The table below lists the density of states near the Fermi level and distance to the site's neighbours of 7 point defects in crystals that contain cobalt, all calculated with MS2 in VASP.

<table>
<tr><th>crystal</th><th>crystal structure</th><th>defect</th><th>DOS within 0.4 eV of the Fermi level (states/eV per atom)</th><th>mean distance to neighbours (Å)</th></tr>
<tr><td>CoNi2Si6</td><td>P-3m1</td><td>25% Fe</td><td>0.256</td><td>2.30</td></tr>
<tr><td>CoNi3Si8</td><td>Pmmm</td><td>Cu-doped, cell of 24 atoms</td><td>0.225</td><td>2.37</td></tr>
<tr><td>TaNbCo6</td><td>P4/mmm</td><td>W-doped, cell of 32 atoms</td><td>0.633</td><td>2.51</td></tr>
<tr><td>Fe3Co4Ni5</td><td>Pmm2</td><td>25% Au</td><td>0.569</td><td>2.59</td></tr>
<tr><td>Fe2CoNi</td><td>P4/mmm</td><td>25% Li</td><td>0.714</td><td>2.62</td></tr>
<tr><td>FeCoNiPd</td><td>Pmmm</td><td>25% Ag</td><td>0.602</td><td>2.65</td></tr>
<tr><td>TiCo2</td><td>cubic Laves</td><td>25% Sc</td><td>1.264</td><td>2.79</td></tr>
</table>

A quick scan shows that the distance to the site's neighbours ranges from 2.30 Å for CoNi2Si6 with 25% Fe up to 2.79 Å for TiCo2 with 25% Sc. One trend stands out: when the density of states near the Fermi level is higher, the distance to the site's neighbours is in most cases larger too. Exceptions do occur, such as CoNi2Si6 with 25% Fe compared with Cu-doped CoNi3Si8. With 0.256 states/eV per atom against 0.225 states/eV per atom, CoNi2Si6 with 25% Fe has the higher density of states near the Fermi level, but its distance to the site's neighbours (2.30 Å) is smaller than that of Cu-doped CoNi3Si8 (2.37 Å).